Calculations with PBE in VASP 6.6.1 provide the formation energy and minimum direct gap of the 15 crystals that contain lead shown in the table below. The mean atomic mass given in the table is not a result of the calculations but follows directly from the formula.

\begin{tabular}{lrrr}
\hline
crystal & formation energy (eV/atom) & mean atomic mass (u) & minimum direct gap (eV) \\
\hline
SrZr2PbO6 (Amm2) & -2.89 & 57 & 3.65 \\
Ca2PbBr6 (P-3m1) & -1.70 & 85 & 3.40 \\
BaZr2PbO6 (I-42m) & -2.89 & 62 & 3.37 \\
ZrAl2PbO6 (Imm2) & -2.59 & 45 & 3.19 \\
Zr2SnPb3O9 (Amm2) & -2.14 & 71 & 2.90 \\
SrPbBi4O8 (Amm2) & -1.37 & 90 & 1.43 \\
Cs2SnPbBr3Cl3 (Pm) & -1.44 & 94 & 1.43 \\
GePbI4 (C2/m) & -0.42 & 131 & 1.43 \\
Pb4BiSb3O14 (R-3m) & -0.94 & 74 & 1.30 \\
Sc2ZrPbO6 (P4/mmm) & -2.50 & 48 & 1.19 \\
ZnPb5Se2S4 (C2/m) & -0.50 & 116 & 1.16 \\
Pb4TeSe2S (R3m) & -0.51 & 143 & 0.56 \\
Pb5Te4S (I4/mmm) & -0.41 & 158 & 0.49 \\
Pb3SeS2 (Imm2) & -0.55 & 127 & 0.48 \\
Pb3SeS2 (P-3m1) & -0.55 & 127 & 0.47 \\
\hline
\end{tabular}

The 5 crystals that contain zirconium have a mean formation energy of -2.60 eV/atom, compared with -0.84 eV/atom for the remainder. Crystals with a higher mean atomic mass tend, on the whole, to have a higher formation energy as well. BaZr2PbO6 departs from this tendency. Its mean atomic mass is higher than that of Sc2ZrPbO6 (62 u against 48 u), yet its formation energy is lower (-2.89 eV/atom against -2.50 eV/atom).